Iodine-doped crystals: change in volume per atom and maximum gap near the Fermi level

The table lists the change in volume per atom and maximum gap near the Fermi level of 8 iodine-doped crystals, calculated with PBEsol in VASP 6.6.1.

| crystal | crystal structure | defect | change in volume (%) | max. gap near the Fermi level (eV) |
|---|---|---|---|---|
| BaGa4Se7 | Pc | I-doped, cell of 24 atoms | 3.82 | 1.09 |
| YBi2ClO4 | P4/mmm | I-doped, cell of 32 atoms | 2.94 | 1.22 |
| Cs2AgAuCl6 | I4/mmm | I-doped, cell of 30 atoms | 2.83 | 1.05 |
| ZnCd3Se2S2 | P3m1 | I-doped, cell of 32 atoms | 2.80 | 0.50 |
| CsCl | CsCl type | I-doped, cell of 32 atoms | 2.63 | 4.79 |
| LiInAsCl | R3m | I-doped, cell of 28 atoms | 1.91 | 0.85 |
| Cs3RbBr4 | Im-3m | I-doped, cell of 32 atoms | 1.43 | 4.05 |
| MnSe | R-3m | I-doped, cell of 28 atoms | 1.09 | 0.47 |

No clear link between change in volume per atom and maximum gap near the Fermi level appears here.